### Table of mean nearest-neighbour distance and surface energy for a set of films with (101) faces that contain silicon

For this screening we calculated the mean nearest-neighbour distance and surface energy of 7 films with (101) faces that contain silicon using PET-OMat-S as implemented in UPET 0.3.1, and the results are collected in the table.

```
crystal         crystal structure    film  mean nearest-neighbour distance (Å)  surface energy (J/m²)
Ta2Si(101)                 I4/mcm   7.8 Å                                 2.58                  2.522
VMo4Si2Ge(101)             I4/mcm   6.5 Å                                 2.54                  2.054
LaFe2Si2(101)              I4/mmm  15.0 Å                                 2.40                  1.715
EuCo2Si2(101)              I4/mmm   3.6 Å                                 2.35                  1.682
Pt2Si(101)                 I4/mmm   9.8 Å                                 2.42                  1.272
NiRuSi4(101)               P4/mmm   6.4 Å                                 2.33                  1.119
CoIrSi4(101)               P4/mmm  12.8 Å                                 2.31                  1.040
```

The surface energy spans from 1.040 J/m² for CoIrSi4(101) up to 2.522 J/m² for Ta2Si(101). There is a general tendency for a higher surface energy to come with a larger mean nearest-neighbour distance, with some exceptions. An exception to this trend shows up with Pt2Si(101) and LaFe2Si2(101). Although Pt2Si(101) has the larger mean nearest-neighbour distance of the two (2.42 Å against 2.40 Å), its surface energy is lower, at 1.272 J/m² against 1.715 J/m².